Mean nearest-neighbour distance and minimum direct gap of crystals that contain arsenic

Calculated values of the mean nearest-neighbour distance and minimum direct gap are reported for 12 crystals that contain arsenic. CP2K was used throughout, with PBE as the method. The mean atomic mass is included for reference and is derived from the chemical formula rather than from the calculations.

```
crystal	structure	mean atomic mass (u)	mean nearest-neighbour distance (Å)	minimum direct gap (eV)
Au2SbAsO8	C2	59.88	1.868	1.9
Al4SbAs2P	Cm	51.31	2.462	1.0
AuAsP2O7	C2	40.53	1.652	2.3
Ca2As2O7	C2/m	31.09	1.828	3.1
AuAsO2	R-3m	75.97	2.102	1.6
Al7As2P3N2	Imm2	32.83	2.230	0.4
Li2NbAsO6	R3	27.77	1.927	2.7
Li3As	P6/mmm	23.94	2.534	1.2
AsPS4	I-4	39.02	2.142	1.2
Ca6SbAsN2	Fm-3m	46.52	2.623	0.5
Al4GaAs5	R3m	55.23	2.485	1.1
Al4Ga3As3P4	R3m	47.55	2.412	1.1
```

Of all entries, Ca2As2O7 shows the largest minimum direct gap (3.1 eV) and Al7As2P3N2 the smallest (0.4 eV). A larger minimum direct gap is generally accompanied by a smaller mean nearest-neighbour distance, although the trend is not strict. A deviation is observed for Li3As compared with Al7As2P3N2. Its minimum direct gap is larger (1.2 eV against 0.4 eV), but its mean nearest-neighbour distance (2.534 Å) is larger than that of Al7As2P3N2 (2.230 Å). The 5 crystals that contain oxygen have a mean minimum direct gap of 2.3 eV, compared with 0.9 eV for the others.